**Calculated outward shift of the neighbours and maximum shift of a host atom of point defects in crystals that contain germanium**

The following table gives outward shift of the neighbours and maximum shift of a host atom for 18 point defects in crystals that contain germanium. Each value is a calculated one. The method is PBEsol, and the program is GPAW.

```
crystal      crystal structure                                             defect  mean outward shift of neighbours (Å)  max. shift of a host atom (Å)
Si4GeSn2C5                  Cm  Ge-on-Si antisite (site 1 of 4), cell of 24 atoms                                  0.07                          0.089
Si5Ge3                     R3m         Ge vacancy (site 2 of 3), cell of 31 atoms                                 -0.20                          0.220
SiGe4                     Imm2                       Si vacancy, cell of 29 atoms                                 -0.50                          1.791
SiGe5                   C222_1         Ge vacancy (site 2 of 4), cell of 23 atoms                                 -0.33                          0.408
Si2Ge                       Cm         Si vacancy (site 3 of 8), cell of 35 atoms                                 -0.19                          0.279
SiGe2Sn3N8                C2/m  Si-on-Sn antisite (6-fold site), cell of 28 atoms                                 -0.17                          0.186
HfGe2N4                    R3m         Hf vacancy (4-fold site), cell of 27 atoms                                  0.14                          0.156
Ti4Si7Ge                    C2         Ti vacancy (site 3 of 3), cell of 23 atoms                                 -0.05                          0.160
Si3Ge5                    P3m1         Ge vacancy (site 5 of 5), cell of 31 atoms                                 -0.26                          0.288
Li2Ag4GeSn                R-3m                Ge-on-Li antisite, cell of 32 atoms                                  0.04                          0.195
Si11Ge                    P3m1                Si-on-Ge antisite, cell of 48 atoms                                 -0.03                          0.042
SrAlGeH                   P3m1                       Sr vacancy, cell of 35 atoms                                 -0.02                          0.155
SiGe2Sn                  P-4m2                       Sn vacancy, cell of 31 atoms                                 -0.43                          0.580
Mg2Ge             antifluorite                Ge-on-Mg antisite, cell of 24 atoms                                 -0.01                          0.013
Si5GeN8                     Pm         Si vacancy (site 4 of 5), cell of 27 atoms                                  0.12                          0.170
Si7Ge                       Pm         Ge vacancy (site 2 of 2), cell of 31 atoms                                 -0.28                          0.355
Si3GeO8                     C2         Si vacancy (site 1 of 2), cell of 23 atoms                                 -0.26                          1.050
Si4Ge3Sn2C3               P3m1  Sn-on-Si antisite (site 1 of 4), cell of 36 atoms                                  0.18                          0.183
```

There is an inverse trend between the maximum shift of a host atom and the outward shift of the neighbours. Crystals with a larger maximum shift of a host atom mostly show a smaller outward shift of the neighbours. An exception is the Sn-on-Si antisite in Si4Ge3Sn2C3. Its maximum shift of a host atom of 0.183 Å is larger than the 0.042 Å of the Si-on-Ge antisite in Si11Ge. Its outward shift of the neighbours of 0.18 Å is larger than the -0.03 Å of the Si-on-Ge antisite in Si11Ge.